## Longitudinal speeds of sound for a set of crystals that contain sulfur

The table lists the longitudinal speeds of sound of 14 crystals that contain sulfur, calculated with PET-MAD-S 1.6 in UPET. The mean atomic mass is derived from the formula of each crystal and is not a calculated quantity.

```
crystal       structure  longitudinal speed of sound (km/s)  mean atomic mass (u)
In4Se3S           Pm-3m                                3.70                 91.03
ZnCd3Te2S2         Cmm2                                3.71                 90.24
Ca4SO3            Pm-3m                                7.66                 30.05
Cd4Se3S           P-43m                                3.66                 89.83
InTlAg2S4           I-4                                3.54                 82.90
Mg3AlBS6         Pmn2_1                                6.12                 27.55
Cu2HgSiSe2S2       Fmm2                                4.18                 72.23
CdHg4Se4S          Imm2                                3.00                126.27
Cd6Te3Se2S         C2/m                                3.70                103.94
Zn4TeSe2S            Pm                                4.36                 72.39
Zn3Cd2SeS4        I-4m2                                4.54                 62.82
FeS2               Pnnm                                8.04                 39.99
Au2S              Pn-3m                                2.84                142.00
ZnCdSeS            P3m1                                4.19                 72.21
```

The longitudinal speed of sound ranges from 2.84 km/s for Au2S to 8.04 km/s for FeS2. Crystals with a higher longitudinal speed of sound tend to have a lower mean atomic mass.

The tendency does not hold for In4Se3S and InTlAg2S4. Although In4Se3S has the higher longitudinal speed of sound, 3.70 km/s compared with 3.54 km/s, its mean atomic mass of 91.03 u is higher than the 82.90 u of InTlAg2S4. FeS2 and Mg3AlBS6 form a further exception: FeS2 has the higher longitudinal speed of sound (8.04 km/s against 6.12 km/s), yet its mean atomic mass is higher than that of Mg3AlBS6 (39.99 u against 27.55 u). Averaged over the 8 crystals that contain selenium, the longitudinal speed of sound is 3.92 km/s, against 5.32 km/s for the rest.